For 8 films that contain bromine, the ionisation energy and surface energy were calculated with PBEsol, using GPAW 26.7.0. The results are given in the following table.

```
crystal             crystal structure    film  ionisation energy (eV)  surface energy (J/m²)
SrBrF(100)                     P4/nmm   4.2 Å                   7.062                    0.3
Cs2TiBr3Cl3(11-20)                R3m  14.8 Å                   6.470                    0.1
Li4BrCl3(010)                    C2/m   7.3 Å                   6.555                    0.3
Ca2Si2As3Br3(010)                  Cm   8.2 Å                   5.384                    0.1
H4BrN(110)                      P-43m  14.0 Å                   5.629                    0.2
PbBr2(100)                     rutile  14.1 Å                   6.532                    0.1
SrCaPBr(110)                   P4/mmm   6.1 Å                   3.571                    0.3
Li2BrCl(11-20)                   P3m1  16.0 Å                   7.165                    0.2
```

The ionisation energy ranges from 3.571 eV for SrCaPBr(110) to 7.165 eV for Li2BrCl(11-20). The surface energy does not follow the ionisation energy in any evident way here.